Computed density of states near the Fermi level, net spin moment per atom and work function of films that contain nickel

Below are the density of states near the Fermi level, net spin moment per atom and work function of 10 films that contain nickel. None of these numbers are measured. They come from WC calculations done in SIESTA. For the structures themselves, a relaxation with PBEsol was done first, and these calculations start from it.

| crystal | crystal structure | film | DOS within 0.2 eV of the Fermi level (states/eV per atom) | net moment per atom (μB) | work function (eV) |
|---|---|---|---|---|---|
| NiPt2(0001) | CdI2 type | 19.4 Å | 1.5 | 0.5 | 5.5 |
| NiPt(110) | P4/mmm | 9.5 Å | 1.6 | 0.6 | 5.3 |
| CoNi2Cu(110) | Pmm2 | 8.0 Å | 1.2 | 0.7 | 5.1 |
| CoNiPd2(110) | Pmm2 | 8.5 Å | 1.2 | 0.8 | 5.0 |
| Fe2NiPt(110) | Pmmm | 4.2 Å | 1.1 | 1.7 | 5.0 |
| Fe2CoNi(110) | P4/mmm | 6.1 Å | 0.9 | 2.0 | 4.8 |
| CoNi(110) | P4/mmm | 8.6 Å | 1.3 | 1.2 | 4.6 |
| FeNi2(110) | I4/mmm | 3.5 Å | 1.1 | 1.4 | 4.6 |
| Fe2Ni3Pt(110) | P4/mmm | 7.3 Å | 1.1 | 1.3 | 4.5 |
| MnGaNi2(100) | I4/mmm | 3.7 Å | 0.6 | 1.1 | 4.2 |

Crystals with a higher density of states near the Fermi level tend to have a smaller net spin moment per atom, though this is a tendency rather than a strict rule. Fe2NiPt(110) goes against this. Its density of states near the Fermi level is higher than that of MnGaNi2(100) (1.1 states/eV per atom against 0.6 states/eV per atom), yet its net spin moment per atom is larger (1.7 μB against 1.1 μB). Fe2CoNi(110) has the largest net spin moment per atom, at 2.0 μB, while NiPt2(0001) has the smallest, at 0.5 μB.